**Crystals of three elements and their degree of spin polarisation near the Fermi level, maximum atomic spin moment and density of states near the Fermi level**

This table collects calculated degree of spin polarisation near the Fermi level, maximum atomic spin moment and density of states near the Fermi level for 9 crystals of three elements, obtained with LDA as implemented in VASP 6.6.1. Before these calculations, all structures had been relaxed with PBEsol. The column of mean atomic mass derives from the chemical formula rather than from the calculations.

```
crystal                   degree of spin polarisation (%)  max. spin moment of an atom (μB)  mean atomic mass (u)  DOS within 0.2 eV of the Fermi level (states/eV per atom)
CoNiCu2 (P3m1)                                         35                               1.5                  61.2                                                       0.70
KCrF3 (cubic perovskite)                              100                               3.7                  29.6                                                       0.19
Ni6PtRu (Pmm2)                                          9                               0.6                  81.0                                                       1.89
Mn5Ni4Pt (P4/mmm)                                      33                               3.4                  70.5                                                       0.89
MnNi6Pt (Pmm2)                                         37                               3.1                  75.3                                                       1.54
ZrMnSi2 (Pmn2_1)                                       44                               1.0                  50.6                                                       0.48
SrMn2As2 (P-3m1)                                        8                               2.1                  69.5                                                       0.78
CoNi2Cu2 (R3m)                                         51                               1.5                  60.7                                                       0.97
HfMnSi2 (Pmn2_1)                                       43                               1.0                  72.4                                                       0.45
```

On the whole, the mean atomic mass runs against the degree of spin polarisation near the Fermi level, with a higher degree of spin polarisation near the Fermi level usually accompanied by a lower mean atomic mass. This does not hold for MnNi6Pt and SrMn2As2. The degree of spin polarisation near the Fermi level of MnNi6Pt is higher (37 % against 8 %), while its mean atomic mass is higher (75.3 u against 69.5 u). For degree of spin polarisation near the Fermi level, the extremes are KCrF3 with 100 % and SrMn2As2 with 8 %.